This table lists the density and formation energy of 13 crystals that contain lanthanum. The values were calculated with PBE in Quantum ESPRESSO. We should keep one limit in mind. These calculations cannot tell whether each crystal can actually be made. Some are only known on paper.

```
crystal           structure  density (g/cm³)  formation energy (eV/atom)
La2YScO6                 Pm            5.029                      -3.413
NaLaZr2O6             Fm-3m            5.157                      -3.060
LaYSc2O6             P4/mmm            5.208                      -3.199
RbLaBi               I4/mmm            5.386                      -0.545
LaScO3     cubic perovskite            5.723                      -3.315
LaLuSO2                P3m1            5.771                      -2.764
La3SeS2                Immm            5.859                      -2.099
La4ZnPdO8              C2/m            6.505                      -2.554
BaLaBi                 Imm2            6.808                      -0.644
LaBiO3                  R3c            7.442                      -2.287
LaCoNiGe2            P4/nmm            7.614                      -0.611
La2Pb              P6_3/mmc            8.043                      -0.466
LaIr3B2              P6/mmm           14.535                      -0.624
```

In most cases, a higher density goes with a higher formation energy. Comparing LaBiO3 and RbLaBi shows an exception. The density is higher for LaBiO3 (7.442 g/cm³) than for RbLaBi (5.386 g/cm³). The formation energy, however, is lower for LaBiO3 (-2.287 eV/atom) than for RbLaBi (-0.545 eV/atom). LaIr3B2 has a density of 14.535 g/cm³. This is the highest density in the table. La2YScO6 has the lowest density, at 5.029 g/cm³. I split the table into two groups. The 7 crystals that contain oxygen have a mean density of 5.834 g/cm³. For the rest, the mean is 8.041 g/cm³.